**Table of volume per atom and density, crystals of space group Pmma**

Calculated values of volume per atom and density for 12 crystals of space group Pmma follow. Method: PBE. Program: VASP. Mean atomic mass is taken from the formula, not from the calculations.

| crystal | mean atomic mass (u) | volume per atom (Å³) | density (g/cm³) |
|---|---|---|---|
| NbCl | 64.18 | 22.5 | 4.7 |
| ScTa | 112.95 | 20.6 | 9.1 |
| SnPbO2 | 89.48 | 20.8 | 7.1 |
| LiMo2 | 66.28 | 19.6 | 5.6 |
| ReW | 185.03 | 15.6 | 19.7 |
| Zn3SnO | 66.17 | 18.4 | 6.0 |
| GaMo | 82.84 | 15.3 | 9.0 |
| LiOs | 98.58 | 15.1 | 10.9 |
| Si4S | 28.88 | 21.8 | 2.2 |
| PtMo | 145.52 | 15.3 | 15.7 |
| MoGe | 84.29 | 15.2 | 9.2 |
| TiAl | 37.42 | 16.3 | 3.8 |

Range of the volume per atom: from 15.1 Å³ for LiOs to 22.5 Å³ for NbCl. A higher density mostly goes with a smaller volume per atom in this table. Compare SnPbO2 and TiAl: density 7.1 g/cm³ against 3.8 g/cm³, volume per atom 20.8 Å³ against 16.3 Å³. Despite the higher density, SnPbO2 has the larger volume per atom. Mean atomic mass 89.48 u for SnPbO2, 37.42 u for TiAl. This difference accounts for the higher density of SnPbO2, which has the larger volume per atom.

As a rule PBE gives slightly larger volumes than experiment, hence slightly lower densities.